The table lists density of states near the Fermi level and formation energy for 8 crystals that contain germanium, calculated with PBEsol in VASP. The calculations do not produce the mean atomic mass. The formula determines it.

```
crystal,DOS within 0.2 eV of the Fermi level (states/eV per atom),formation energy (eV/atom),mean atomic mass (u)
GePb (P-3m1),0.17,0.2818,139.91
Ge4Sn5Pb (R3m),0.14,0.1092,109.13
WMoGe2 (P2_1),0.67,-0.0681,106.26
TaWGe4 (Cmmm),0.28,-0.1522,109.22
NiGe (P2_13),0.39,-0.2376,65.66
NiRu2SiGe2 (P3m1),0.96,-0.2448,72.36
CoPdSiGe (Pmn2_1),0.34,-0.4644,66.52
Eu2AuGe (Heusler),3.24,-0.7504,143.38
```

The density of states near the Fermi level ranges from 0.14 states/eV per atom for Ge4Sn5Pb to 3.24 states/eV per atom for Eu2AuGe. Crystals with a higher density of states near the Fermi level tend to have a lower formation energy. Exceptions exist, among them WMoGe2 and CoPdSiGe. The density of states near the Fermi level of WMoGe2 is higher (0.67 states/eV per atom versus 0.34 states/eV per atom), while its formation energy is higher (-0.0681 eV/atom versus -0.4644 eV/atom).